## Crystals of space group P-3, formation energy and band gap

The 8 crystals of space group P-3 in the table are listed with their formation energy and band gap. These were obtained from calculations with PBEsol in GPAW. The column of mean atomic mass is derived from the formula and is not a result of the calculations. The band gaps obtained with PBEsol usually fall short of measured band gaps.

```
crystal,mean atomic mass (u),formation energy (eV/atom),band gap (eV)
K3NaSe2O6,32.9,-1.50,4.3
Na2TeO3,36.9,-1.50,3.3
KNa3Te2O6,38.3,-1.50,3.5
K3NaTe2O6,41.0,-1.54,3.5
K2TeO3,42.3,-1.56,3.5
K3NaW2O6,50.3,-1.77,2.0
Rb2Sn2Pb2O7,71.9,-1.46,2.7
Cs2Sn2Pb2O7,79.2,-1.46,2.8
```

Crystals with a larger band gap mostly have a lower mean atomic mass. Compare K3NaTe2O6 with Na2TeO3: the band gap is 3.5 eV and 3.3 eV, so K3NaTe2O6 has the larger band gap. The mean atomic mass of K3NaTe2O6 (41.0 u) is nevertheless higher than that of Na2TeO3 (36.9 u).